We look at the band gaps of 6 crystals of space group Pnma. The numbers are calculated, not measured. The method is mBJ, and the program is VASP. The geometries come from an earlier relaxation with r2SCAN+D3(BJ). The mean atomic mass follows from the formula, not from the calculations.

```
crystal  band gap (eV)  mean atomic mass (u)
CO2               9.68                    15
HgS               2.23                   116
SeC               3.23                    45
Te2C              0.96                    89
Se2C              2.45                    57
HgSe              1.62                   140
```

The mean atomic mass and the band gap tend to move in opposite directions. A higher mean atomic mass mostly comes with a smaller band gap. Compare HgS with Te2C. The mean atomic mass of HgS is higher, 116 u against 89 u. But the band gap of HgS is larger, 2.23 eV against 0.96 eV. Of all crystals in the table, CO2 has the largest band gap, at 9.68 eV. The smallest band gap belongs to Te2C, at 0.96 eV.